Calculation of formation energies for crystals of space group Pm

The formation energies of 10 crystals of space group Pm have been calculated with PBE, using Quantum ESPRESSO. The results are collected in the following table. The mean atomic mass in the table is not a result of the calculations but follows from the formula.

| crystal | formation energy (eV/atom) | mean atomic mass (u) |
|---|---|---|
| Si3Ge3P8 | 0.114 | 39 |
| Ge4BiSb3Te10 | -0.088 | 119 |
| Ga2InBN4 | -0.163 | 40 |
| HfSi3Pb2N8 | -0.270 | 56 |
| Ga2In4AsP5 | -0.277 | 69 |
| NbPS5 | -0.380 | 41 |
| Zn3Hg2TeSe2S2 | -0.423 | 95 |
| PtRu3Si3Ge | -0.528 | 82 |
| HfTi2NiSi4 | -0.550 | 56 |
| SrZrTiPbO6 | -2.799 | 53 |

The lowest formation energy was calculated for SrZrTiPbO6 and the highest for Si3Ge3P8, with values of -2.799 eV/atom and 0.114 eV/atom respectively. The values show no evident connection between the mean atomic mass and the formation energy.